We ran PBEsol calculations in SIESTA 5.4.2 for 11 films with (001) faces. The table gives the resulting work function and density of states near the Fermi level for each of them. Before these calculations, all structures were relaxed with PBE.

<table>
<tr><th>crystal</th><th>crystal structure</th><th>film</th><th>work function (eV)</th><th>DOS within 0.2 eV of the Fermi level (states/eV per atom)</th></tr>
<tr><td>ZnCuS4(001)</td><td>P2_1/c</td><td>5.9 Å</td><td>5.34</td><td>0.3</td></tr>
<tr><td>CoNiPt(001)</td><td>–</td><td>13 Å, Pt at the surface</td><td>4.97</td><td>1.3</td></tr>
<tr><td>NiSi(001)</td><td>P2_13</td><td>6.8 Å</td><td>4.61</td><td>0.4</td></tr>
<tr><td>NiPdSi2(001)</td><td>P2_1/m</td><td>17.8 Å</td><td>4.57</td><td>0.4</td></tr>
<tr><td>TiSi2(001)</td><td>Cmcm</td><td>5.4 Å</td><td>4.33</td><td>0.5</td></tr>
<tr><td>ScSb(001)</td><td>–</td><td>12 Å, Sc at the surface</td><td>4.24</td><td>0.2</td></tr>
<tr><td>Ta2NbSi6(001)</td><td>C222</td><td>13.2 Å</td><td>4.15</td><td>0.7</td></tr>
<tr><td>NiMo(001)</td><td>P4/nmm</td><td>10.9 Å</td><td>3.79</td><td>1.6</td></tr>
<tr><td>TaNb2C3(001)</td><td>Immm</td><td>14.3 Å</td><td>3.76</td><td>0.4</td></tr>
<tr><td>CaLaSi2(001)</td><td>–</td><td>8 Å, La at the surface</td><td>2.32</td><td>0.5</td></tr>
<tr><td>HfN(001)</td><td>rock salt</td><td>9.1 Å</td><td>1.97</td><td>0.4</td></tr>
</table>

Knowing the work function of a crystal here does not tell you much about its density of states near the Fermi level. Looking at the work function column, the values range from 1.97 eV for HfN(001) up to 5.34 eV for ZnCuS4(001). Although NiMo(001) and TaNb2C3(001) are close in work function, at 3.79 eV and 3.76 eV, their density of states near the Fermi level is quite different (1.6 states/eV per atom and 0.4 states/eV per atom).